**Computed density of states near the Fermi level and Fermi velocity for crystals that contain tin**

The following table holds density of states near the Fermi level and Fermi velocity of 18 crystals that contain tin, as computed with revTPSS in VASP. Before these calculations, another method, PBE, relaxes the crystal structures. Mean atomic mass needs no calculation. The formula fixes it.

```
crystal	structure	DOS within 0.2 eV of the Fermi level (states/eV per atom)	mean Fermi velocity (×10⁵ m/s)	mean atomic mass (u)
VSnBC	P3m1	0.537	2.5	48
TiVSnC	P3m1	0.852	1.9	57
SnGeSiC	Pmm2	0.278	8.2	58
SnH	P4_2/mmc	0.268	9.7	60
V2GeSn	P3m1	1.055	3.1	73
SiSn	CsCl type	0.550	13.3	73
VInSnC	P3m1	0.683	3.0	74
CoCu2Sn	P4/mmm	0.621	3.9	76
LiAgSn2	P-3m1	0.380	9.5	88
NiCuSn2	P-3m1	0.397	8.6	90
VTlSnC	P3m1	0.606	2.5	97
NiPdSn2	P-3m1	0.517	7.2	101
NiAgSn2	P-3m1	0.428	7.8	101
HgSnSe2	R-3m	0.382	6.2	119
NiAuSn2	P-3m1	0.454	7.4	123
Hf2GeSn	P3m1	0.829	4.9	137
Ta2GeSn	P3m1	1.317	3.2	138
GeSnPb2	P3m1	0.568	7.5	151
```

Among these crystals, Ta2GeSn shows the highest density of states near the Fermi level (1.317 states/eV per atom), while SnH shows the lowest (0.268 states/eV per atom). The table shows the Fermi velocity mostly running against the density of states near the Fermi level: higher density of states near the Fermi level, lower Fermi velocity. SiSn and HgSnSe2 do not fit the tendency. With the higher density of states near the Fermi level (0.550 states/eV per atom against 0.382 states/eV per atom), SiSn still has the higher Fermi velocity (13.3 ×10⁵ m/s against 6.2 ×10⁵ m/s). Mean density of states near the Fermi level: 0.809 states/eV per atom for the 5 crystals that contain germanium, 0.513 states/eV per atom for all others. Some of these crystals exist only on paper, and calculations like these do not show which of them can be made.